**Table of density and minimum optical phonon frequency for crystals of space group I4/mmm**

Listed below are 13 crystals of space group I4/mmm with their density and minimum optical phonon frequency, all calculated with HSE06 using the unnamed plane-wave code.

```
crystal	density (g/cm³)	min. optical phonon at Γ (cm⁻¹)
Zn2AlCu5	7.7	125
Ba2SnO4	6.6	87
Hf2N2O	7.7	171
InCuAg2	9.5	80
Hf2TiC3	10.4	139
AlCu5Hg2	10.7	-34
V7Mn	6.8	111
TaPt2	19.7	114
Nb2Mo3	9.7	108
CoAuSn	12.2	68
Ti2TaW5	15.5	121
VCo2Si2	6.3	128
P2SeO2	4.7	-472
```

The density ranges from 4.7 g/cm³ for P2SeO2 to 19.7 g/cm³ for TaPt2. The table shows no clear relation between the density and the minimum optical phonon frequency. In the table of phonon frequencies, imaginary modes are listed as negative numbers. Such modes indicate that the structure is unstable in the given form.